## Ionisation energy and mean nearest-neighbour distance of sheets that contain tungsten

The table below gives ionisation energy and mean nearest-neighbour distance for 10 sheets that contain tungsten. All values were obtained from optB88-vdW calculations carried out in CP2K.

```json
[
  {"crystal": "WMoBr4O4", "form": "2 layers", "ionisation energy (eV)": 6.90, "mean nearest-neighbour distance (Å)": 2.063},
  {"crystal": "WMoTe4", "form": "single layer", "ionisation energy (eV)": 4.90, "mean nearest-neighbour distance (Å)": 2.786},
  {"crystal": "WMoS4", "form": "single layer", "ionisation energy (eV)": 6.09, "mean nearest-neighbour distance (Å)": 2.418},
  {"crystal": "WTe2", "form": "3 layers", "ionisation energy (eV)": 4.71, "mean nearest-neighbour distance (Å)": 2.767},
  {"crystal": "WMoSe4", "form": "single layer", "ionisation energy (eV)": 5.32, "mean nearest-neighbour distance (Å)": 2.573},
  {"crystal": "WMoO4", "form": "single layer", "ionisation energy (eV)": 6.87, "mean nearest-neighbour distance (Å)": 2.029},
  {"crystal": "WSe2", "form": "2 layers", "ionisation energy (eV)": 5.21, "mean nearest-neighbour distance (Å)": 2.561},
  {"crystal": "WS2", "form": "turned 180°, S over a hollow", "ionisation energy (eV)": 5.57, "mean nearest-neighbour distance (Å)": 2.426},
  {"crystal": "W3Se4S2", "form": "single layer", "ionisation energy (eV)": 5.34, "mean nearest-neighbour distance (Å)": 2.482},
  {"crystal": "W2Se3S", "form": "2 layers", "ionisation energy (eV)": 5.00, "mean nearest-neighbour distance (Å)": 2.494}
]
```

The values of the ionisation energy span a range between WTe2, at 4.71 eV, and WMoBr4O4, at 6.90 eV. A larger mean nearest-neighbour distance is mostly accompanied by a lower ionisation energy in this set, though not in every case. An example that departs from the trend is WMoSe4. Its mean nearest-neighbour distance of 2.573 Å lies above the 2.494 Å of W2Se3S, yet its ionisation energy is higher: 5.32 eV against 5.00 eV. The 5 crystals that contain molybdenum have a mean ionisation energy of 6.02 eV, the others one of 5.17 eV.